# Density of states near the Fermi level and surface energy for a set of films that contain nickel

Calculations with PBEsol, carried out in the unnamed plane-wave code, yielded the density of states near the Fermi level and surface energy of the 12 films that contain nickel shown in the table.

| crystal | crystal structure | film | DOS within 0.2 eV of the Fermi level (states/eV per atom) | surface energy (J/m²) |
|---|---|---|---|---|
| Nb2Ni(100) | I4/mcm | 6.2 Å | 1.47 | 2.834 |
| Fe5Ni(010) | Cmmm | 3.9 Å | 1.17 | 2.713 |
| FeNi2Pt2(10-11) | R-3m | 6.9 Å | 1.44 | 2.325 |
| NbNiSi(110) | half-Heusler | 4.0 Å | 1.25 | 2.237 |
| CoNiSiGe(010) | P2_1/m | 8.1 Å | 0.57 | 2.074 |
| Zr2Ni(101) | I4/mcm | 10.0 Å | 1.15 | 1.977 |
| Co2NiSi6(11-20) | P-3m1 | 5.7 Å | 0.53 | 1.891 |
| NiPdSi2(100) | Pmn2_1 | 10.2 Å | 0.38 | 1.800 |
| Al2NiPt(100) | I4/mmm | 10.4 Å | 0.41 | 1.519 |
| LaNi2P2(100) | I4/mmm | 4.0 Å | 0.59 | 1.474 |
| CoNi2O3(001) | Immm | 4.5 Å | 1.04 | 0.918 |
| LiNiSO(11-20) | P3m1 | 6.0 Å | 0.55 | 0.513 |

As a rule, crystals whose density of states near the Fermi level is higher also have a higher surface energy. One departure is seen for CoNi2O3(001), whose density of states near the Fermi level of 1.04 states/eV per atom is higher than the 0.53 states/eV per atom of Co2NiSi6(11-20), while its surface energy of 0.918 J/m² is lower than the 1.891 J/m² of Co2NiSi6(11-20). LiNiSO(11-20) and NiPdSi2(100) constitute a further case that runs counter to the tendency. The density of states near the Fermi level is higher for LiNiSO(11-20), at 0.55 states/eV per atom versus 0.38 states/eV per atom, whereas the surface energy is lower for LiNiSO(11-20) (0.513 J/m²) than for NiPdSi2(100) (1.800 J/m²).